For 10 crystals of the CsCl type we calculated the net spin moment per atom and lattice parameter a with PW91, using GPAW 26.7.0, and the results are collected in the table below. The mean atomic mass needs no calculation, as it follows from the formula alone.

```
crystal  net moment per atom (μB)  mean atomic mass (u)  a (Å)
MnPd                          0.0                  80.7  3.107
CoSi                          0.3                  43.5  2.795
CoGe                          0.4                  65.8  2.931
HfCo                          0.4                 118.7  3.164
TiCo                          0.4                  53.4  2.981
TiCu                          0.4                  55.7  3.084
TiAu                          0.5                 122.4  3.276
CoPt                          1.2                 127.0  3.018
MnZn                          1.4                  60.2  2.986
FeCo                          2.3                  57.4  2.848
```

- The lattice parameter a and the mean atomic mass broadly rise together: a larger lattice parameter a usually comes with a higher mean atomic mass.
- TiCu and CoGe run against this tendency. Although the lattice parameter a of TiCu is larger, 3.084 Å as against 2.931 Å, its mean atomic mass (55.7 u) is lower than that of CoGe (65.8 u).
- TiAu stands out with the largest lattice parameter a, 3.276 Å, whereas the smallest value, 2.795 Å, is found for CoSi.